Minimum optical phonon frequency and lattice parameter a for a set of crystals of space group P-3m1

The 7 crystals of space group P-3m1 in the table are listed with their minimum optical phonon frequency and lattice parameter a. These were obtained from calculations with GFN1-xTB in tblite 0.8.0.

| crystal | min. optical phonon at Γ (cm⁻¹) | a (Å) |
|---|---|---|
| Ge2Sn | 36 | 4.24 |
| SiGe3 | 47 | 4.05 |
| SiGe2 | 55 | 4.05 |
| V3WC4 | 90 | 2.86 |
| Ti3CN2 | 121 | 2.99 |
| Si3Sn | 35 | 4.05 |
| Ag3Br2Cl | 47 | 4.11 |

In most cases, a crystal whose minimum optical phonon frequency is higher has a smaller lattice parameter a. Ag3Br2Cl and Si3Sn run against this tendency. Ag3Br2Cl has the higher minimum optical phonon frequency, 47 cm⁻¹ against 35 cm⁻¹, but its lattice parameter a, 4.11 Å, is larger than the 4.05 Å of Si3Sn. In the table, Ti3CN2 has the highest minimum optical phonon frequency, at 121 cm⁻¹, and Si3Sn has the lowest minimum optical phonon frequency, at 35 cm⁻¹. Mean minimum optical phonon frequency: 46 cm⁻¹ for the 3 crystals that contain silicon, 74 cm⁻¹ for the rest.